A table of Young's modulus and elastic constant C12 for crystals of three elements

The table lists the calculated Young's modulus and elastic constant C12 of 11 crystals of three elements, obtained at the PBEsol level with the unnamed plane-wave code.

| crystal | structure | Young's modulus (GPa) | C12 (GPa) |
|---|---|---|---|
| RePbF6 | R-3m | 29.4 | 62.19 |
| GaNiCu | P3m1 | 125.0 | 121.75 |
| Nb2SbC | P6_3/mmc | 213.2 | 132.27 |
| Al2GaN3 | P3m1 | 287.4 | 133.80 |
| ZrHfN2 | R3m | 218.8 | 143.33 |
| TiAlMo2 | P4/mmm | 200.2 | 145.43 |
| AlCuRh | half-Heusler | 19.2 | 147.28 |
| Ru4Si3C | R3 | 272.6 | 149.11 |
| AlGaO3 | R32 | 306.1 | 170.54 |
| Mo3SiC2 | P6_3/mmc | 320.8 | 190.10 |
| ZrMoN2 | P4/mmm | 334.7 | 329.22 |

Crystals with a higher Young's modulus mostly had a higher elastic constant C12 as well. A counterexample came from Nb2SbC and AlCuRh: with 213.2 GPa the Young's modulus of Nb2SbC was higher than the 19.2 GPa of AlCuRh, but its elastic constant C12 of 132.27 GPa was lower than 147.28 GPa.